Densities of states at the Fermi level of crystals of two elements

The numbers below are calculated, not measured. They give densities of states at the Fermi level for 9 crystals of two elements, from LDA (VWN) runs in FLEUR MaX-R8.1. The structures were relaxed first, with PBE+D3(BJ). These calculations used them as they were. The mean atomic mass isn't a calculated result. It follows from the formula.

```
crystal            mean atomic mass (u)  DOS at the Fermi level (states/eV per atom)
TiS2 (CdI2 type)                  37.33                                         0.20
VS2 (CdI2 type)                   38.35                                         0.68
YCl (R-3m)                        62.18                                         1.99
TaS2 (R-3m)                       81.69                                         0.50
InS (P6_3/mmc)                    73.44                                         0.55
InS (NiAs type)                   73.44                                         0.32
PtSe2 (CdI2 type)                117.67                                         0.27
CrBr2 (CdI2 type)                 70.60                                         1.42
BiI (zinc blende)                167.94                                         1.15
```

TiS2 has the lowest density of states at the Fermi level here, 0.20 states/eV per atom. At the other end is YCl, with 1.99 states/eV per atom. Sorting by density of states at the Fermi level doesn't put the mean atomic masses in any clear order. The mean density of states at the Fermi level is 0.45 states/eV per atom for the 5 crystals that contain sulfur. For all others it is 1.21 states/eV per atom.